Results for crystals that contain tellurium: density, volume per atom, effective hole mass and band gap

Below are 11 crystals that contain tellurium. Their density, volume per atom, effective hole mass and band gap come from r2SCAN+D4 calculations run in VASP.

\begin{tabular}{lrrrrr}
\hline
crystal & structure & density (g/cm³) & volume per atom (Å³) & hole mass (mₑ) & band gap (eV) \\
\hline
Al4TeSeS2 & P3m1 & 3.2 & 24.88 & 0.31 & 0.8 \\
TeBr2 & rutile & 3.7 & 42.83 & 1.12 & 1.0 \\
K3NaTe2O6 & P-3 & 3.8 & 17.95 & 2.04 & 3.9 \\
MgCd2Te2Se & Cm & 5.0 & 32.03 & 0.32 & 1.6 \\
MgZn3Te4 & P3m1 & 5.1 & 29.47 & 0.31 & 1.9 \\
Sb2TeSeS & Pm & 5.7 & 28.10 & 0.31 & 0.6 \\
Sb2Te2Se & R3m & 6.2 & 30.86 & 0.28 & 0.5 \\
BiSb3Te6 & Pm & 6.6 & 33.67 & 0.13 & 0.4 \\
BiSbTe3 & P2/m & 6.9 & 34.24 & 0.15 & 0.5 \\
Bi4Te4SeS & P2/m & 7.4 & 32.70 & 0.23 & 0.6 \\
Bi2Te3 & R-3m & 7.5 & 35.29 & 0.19 & 0.7 \\
\hline
\end{tabular}

Sorting by effective hole mass roughly sorts by band gap as well, in the same direction. Compare TeBr2 and MgZn3Te4: the effective hole mass is 1.12 mₑ for TeBr2 and 0.31 mₑ for MgZn3Te4, while the band gap is 1.0 eV and 1.9 eV. So here the larger effective hole mass goes with the smaller band gap. No crystal here has an effective hole mass above that of K3NaTe2O6, which is 2.04 mₑ, and none has one below that of BiSb3Te6, which is 0.13 mₑ.

These calculations say nothing about whether each crystal can be made, and some of them exist only on paper.